Crystals of space group Imm2: mean nearest-neighbour distance, Poisson's ratio and transverse speed of sound

What follows is a table of 11 crystals of space group Imm2. For each, the mean nearest-neighbour distance, Poisson's ratio and transverse speed of sound come from calculations with GFN1-xTB, carried out in tblite.

| crystal | mean nearest-neighbour distance (Å) | Poisson's ratio | transverse speed of sound (km/s) |
|---|---|---|---|
| B7As2P3N2 | 1.8734 | 0.2062 | 5.931 |
| SiC3 | 1.6414 | 0.2193 | 8.072 |
| SiC | 1.8165 | 0.2687 | 6.104 |
| Ga5As4N | 2.3226 | 0.2736 | 2.515 |
| Al3AsP2 | 2.3885 | 0.2823 | 3.546 |
| AlGaInP3 | 2.4360 | 0.2977 | 3.040 |
| Al7As2P3N2 | 2.2520 | 0.3086 | 3.294 |
| Al4GaAs5 | 2.4221 | 0.3093 | 2.610 |
| In3AsP2 | 2.5880 | 0.3468 | 2.076 |
| Si3GeSn2 | 2.5082 | 0.3489 | 2.393 |
| In5As2P3 | 2.5880 | 0.3493 | 2.027 |

Crystals with a higher transverse speed of sound tend to have a smaller mean nearest-neighbour distance. Compare AlGaInP3 and Ga5As4N: the transverse speed of sound is higher for AlGaInP3 (3.040 km/s, against 2.515 km/s), while the mean nearest-neighbour distance is larger (2.4360 Å, against 2.3226 Å).